The table below covers 13 point defects in crystals that contain zirconium and gives the maximum gap near the Fermi level and maximum atomic spin moment of each. HSE06 calculations in the unnamed plane-wave code supply every value. The crystal structures come from an earlier relaxation with r2SCAN.

| crystal | crystal structure | defect | max. gap near the Fermi level (eV) | max. spin moment of an atom (μB) |
|---|---|---|---|---|
| ZrHf2TiO8 | I-4 | Ti vacancy, cell of 47 atoms | 2.158 | 0.78 |
| Ba4Zr3SnO12 | P4/mmm | Zr vacancy (site 1 of 2), cell of 39 atoms | 2.299 | 0.64 |
| Ba2ZrO4 | I4/mmm | Sc-doped, cell of 35 atoms | 4.294 | 0.35 |
| ZrHfTi2O8 | Cm | Al-doped, cell of 36 atoms | 3.330 | 0.28 |
| ZrSiO4 | I4_1/a | B-doped, cell of 60 atoms | 4.789 | 0.19 |
| ZrHf3O8 | Pmm2 | Hf vacancy (site 1 of 2), cell of 23 atoms | 3.044 | 0.79 |
| ZrHf2Ni4Sb4 | I-42m | Co-doped, cell of 44 atoms | 0.787 | 1.25 |
| Zr3TiO8 | P-43m | 6.25% N | 3.748 | 0.55 |
| Zr3Hf3N4O6 | Cm | Zr vacancy (site 3 of 3), cell of 31 atoms | 1.668 | 1.16 |
| SrZrO3 | Pnma | In-doped, cell of 40 atoms | 4.864 | 0.14 |
| ZrTiPb2O6 | P4mm | In-doped, cell of 30 atoms | 1.436 | 0.18 |
| ZrO2 | Pca2_1 | 12.5% Cd | 3.781 | 0.54 |
| Ba4Zr3O10 | I4/mmm | Na-doped, cell of 34 atoms | 4.473 | 0.16 |

Co-doped ZrHf2Ni4Sb4 shows the smallest maximum gap near the Fermi level (0.787 eV), while In-doped SrZrO3 shows the largest (4.864 eV). As a rule, though not without exceptions, the maximum gap near the Fermi level is smaller where the maximum atomic spin moment is larger. Zr3TiO8 with 6.25% N and In-doped ZrTiPb2O6 run against this tendency: Zr3TiO8 with 6.25% N has the larger maximum atomic spin moment (0.55 μB against 0.18 μB), yet its maximum gap near the Fermi level is larger (3.748 eV against 1.436 eV).